### Crystals that contain boron: volume per atom and maximum atomic spin moment from calculation

Listed here are 14 crystals that contain boron together with their volume per atom and maximum atomic spin moment, which were obtained from PBE calculations in VASP.

| crystal | volume per atom (Å³) | max. spin moment of an atom (μB) |
|---|---|---|
| V2FeB2 (Pmc2_1) | 9.4 | 1.52 |
| YVCo3B (P6/mmm) | 12.6 | 0.00 |
| Sc4CrB3 (P6_3/mmc) | 16.7 | 3.73 |
| FeCoNi2B4 (Cm) | 8.0 | 1.16 |
| ScMn2Co5B2 (P4/mbm) | 10.8 | 3.18 |
| Li5Co5B2 (F-43m) | 10.6 | 1.45 |
| NdB6 (Pm-3m) | 10.1 | 3.16 |
| TiFeIr2B2 (Amm2) | 11.0 | 1.11 |
| ZrMnB2O6 (R-3) | 10.6 | 4.52 |
| MgFe3B2 (P6_422) | 10.3 | 2.21 |
| SrCu2B2O6 (I4/mcm) | 13.0 | 0.59 |
| Ta3Co20B6 (Fm-3m) | 10.1 | 0.99 |
| Lu3FeB7 (Cmcm) | 10.7 | 0.00 |
| Lu4Co2Ni11B4 (Cmmm) | 13.0 | 0.68 |

Comparing the maximum atomic spin moment with the volume per atom across the table reveals no systematic trend.